For 10 point defects in crystals that contain silicon we have calculated the defect formation energy and density of states near the Fermi level with PBEsol, and the runs were done in the unnamed code. The results are tabulated below.

```json
[
  {"crystal": "BaSi2", "crystal structure": "CdI2 type", "defect": "Au interstitial, cell of 28 atoms", "defect formation energy (eV)": 1.09, "DOS within 0.4 eV of the Fermi level (states/eV per atom)": 0.337},
  {"crystal": "Zr2PtIr3Si4", "crystal structure": "P-4m2", "defect": "Zr vacancy, cell of 29 atoms", "defect formation energy (eV)": 3.83, "DOS within 0.4 eV of the Fermi level (states/eV per atom)": 0.440},
  {"crystal": "ThIrSi3", "crystal structure": "I4mm", "defect": "Ar interstitial, −2% biaxial strain in the (001) plane, cell of 26 atoms", "defect formation energy (eV)": 9.48, "DOS within 0.4 eV of the Fermi level (states/eV per atom)": 0.407},
  {"crystal": "TiCo2NiSi5", "crystal structure": "Imm2", "defect": "B interstitial, cell of 37 atoms", "defect formation energy (eV)": 0.92, "DOS within 0.4 eV of the Fermi level (states/eV per atom)": 0.371},
  {"crystal": "Zr2WSi2", "crystal structure": "P4/mbm", "defect": "W vacancy, cell of 29 atoms", "defect formation energy (eV)": 2.22, "DOS within 0.4 eV of the Fermi level (states/eV per atom)": 0.415},
  {"crystal": "LaSi2", "crystal structure": "I4_1/amd", "defect": "Si interstitial, cell of 31 atoms", "defect formation energy (eV)": 4.06, "DOS within 0.4 eV of the Fermi level (states/eV per atom)": 0.485},
  {"crystal": "CaSi2", "crystal structure": "R-3m", "defect": "Si vacancy, −1.2% biaxial strain in the (0001) plane, cell of 47 atoms", "defect formation energy (eV)": 2.52, "DOS within 0.4 eV of the Fermi level (states/eV per atom)": 0.295},
  {"crystal": "HfTiSi4", "crystal structure": "P2_1/m", "defect": "Hf-on-Ti antisite, cell of 24 atoms", "defect formation energy (eV)": 0.04, "DOS within 0.4 eV of the Fermi level (states/eV per atom)": 0.256},
  {"crystal": "Zr2SiC", "crystal structure": "Pmc2_1", "defect": "H interstitial, cell of 33 atoms", "defect formation energy (eV)": 0.05, "DOS within 0.4 eV of the Fermi level (states/eV per atom)": 0.318},
  {"crystal": "Rh3Si2", "crystal structure": "P-3m1", "defect": "Rh vacancy (11-fold site), −1% biaxial strain in the (0001) plane, cell of 29 atoms", "defect formation energy (eV)": 1.09, "DOS within 0.4 eV of the Fermi level (states/eV per atom)": 0.268}
]
```

The highest density of states near the Fermi level in the table belongs to the Si interstitial in LaSi2 (0.485 states/eV per atom), and the lowest to the Hf-on-Ti antisite in HfTiSi4 (0.256 states/eV per atom). Where the density of states near the Fermi level is higher, the defect formation energy is mostly higher as well, though not in every case. It does not hold for the B interstitial in TiCo2NiSi5 against the Si vacancy in CaSi2: density of states near the Fermi level 0.371 states/eV per atom against 0.295 states/eV per atom, but defect formation energy 0.92 eV against 2.52 eV, so the defect formation energy of the B interstitial in TiCo2NiSi5 is lower. The Ar interstitial in ThIrSi3 and the W vacancy in Zr2WSi2 have almost the same density of states near the Fermi level (0.407 states/eV per atom and 0.415 states/eV per atom), yet their values of defect formation energy differ clearly: 9.48 eV against 2.22 eV. The defects are neutral, and their energies are for atoms exchanged with the pure elements.